## Calculated minimum direct gap and formation energy for crystals that contain lanthanum

This page collects the minimum direct gap and formation energy of 13 crystals that contain lanthanum, as calculated with PBEsol in Quantum ESPRESSO 7.5. The mean atomic mass is not a calculated result. It follows directly from the chemical formula.

<table>
<tr><th>crystal</th><th>structure</th><th>mean atomic mass (u)</th><th>minimum direct gap (eV)</th><th>formation energy (eV/atom)</th></tr>
<tr><td>LaAlO3</td><td>Cmcm</td><td>43</td><td>4.414</td><td>-3.338</td></tr>
<tr><td>La2MgZrO6</td><td>P2_1/c</td><td>49</td><td>4.267</td><td>-3.403</td></tr>
<tr><td>LaScO3</td><td>C2/c</td><td>46</td><td>4.041</td><td>-3.605</td></tr>
<tr><td>La2MoO6</td><td>I-42m</td><td>52</td><td>3.652</td><td>-2.928</td></tr>
<tr><td>Ba3LaTa3O12</td><td>R3m</td><td>68</td><td>3.251</td><td>-3.137</td></tr>
<tr><td>LaScO3</td><td>I4/mcm</td><td>46</td><td>3.234</td><td>-3.582</td></tr>
<tr><td>LiLa4GaO8</td><td>C2/m</td><td>54</td><td>2.657</td><td>-3.059</td></tr>
<tr><td>La2YAu3O6</td><td>C2/m</td><td>88</td><td>2.614</td><td>-2.207</td></tr>
<tr><td>La2CrO6</td><td>I-42m</td><td>47</td><td>2.512</td><td>-2.839</td></tr>
<tr><td>KLaTi2O6</td><td>P4/mmm</td><td>37</td><td>2.050</td><td>-3.172</td></tr>
<tr><td>La4GaAgO8</td><td>C2/m</td><td>62</td><td>1.491</td><td>-2.703</td></tr>
<tr><td>LaBi3O8</td><td>Cm</td><td>74</td><td>1.217</td><td>-1.464</td></tr>
<tr><td>La3Y3TaNbSe14</td><td>P1</td><td>94</td><td>0.698</td><td>-1.481</td></tr>
</table>

The minimum direct gap and the formation energy run roughly against each other in this table, in that a larger minimum direct gap usually comes with a lower formation energy. Comparing La2MoO6 and KLaTi2O6 shows an exception. The minimum direct gap is larger for La2MoO6 (3.652 eV) than for KLaTi2O6 (2.050 eV). The formation energy, however, is higher for La2MoO6 (-2.928 eV/atom) than for KLaTi2O6 (-3.172 eV/atom). The minimum direct gap is largest for LaAlO3 and smallest for La3Y3TaNbSe14, at 4.414 eV and 0.698 eV respectively.